**Table of band gap, volume per atom and density: crystals that contain oxygen**

This table holds band gap, volume per atom and density of 12 crystals that contain oxygen. Each value is a PBEsol+D3(BJ) result from GPAW.

| crystal | structure | band gap (eV) | volume per atom (Å³) | density (g/cm³) |
|---|---|---|---|---|
| BeO | P4_2/mnm | 7.043 | 7.165 | 2.90 |
| LiGaO2 | R-3m | 3.939 | 8.848 | 5.10 |
| Mg2SiO4 | spinel | 5.066 | 9.308 | 3.59 |
| GeO2 | rutile | 1.568 | 9.383 | 6.17 |
| CdSnO2 | I4mm | 0.765 | 17.414 | 6.27 |
| Li2CdGeO4 | C2/m | 2.039 | 9.901 | 5.51 |
| SiO2 | rutile | 5.359 | 7.857 | 4.23 |
| CaCdO2 | P4/mmm | 0.430 | 12.859 | 5.96 |
| SrAgO2 | P4/mmm | 0.000 | 14.120 | 6.69 |
| AlHO2 | Pnma | 6.034 | 7.250 | 3.44 |
| SiO2 | fluorite | 1.877 | 7.792 | 4.27 |
| Ag3IO | Pm-3m | 0.000 | 18.111 | 8.55 |

Of all entries, Ag3IO shows the highest density (8.55 g/cm³) and BeO the lowest (2.90 g/cm³). Crystals with a higher density mostly have a smaller band gap. LiGaO2 and SiO2 (fluorite) go against this. LiGaO2 has the higher density (5.10 g/cm³ against 4.27 g/cm³), yet its band gap is larger: 3.939 eV against 1.877 eV.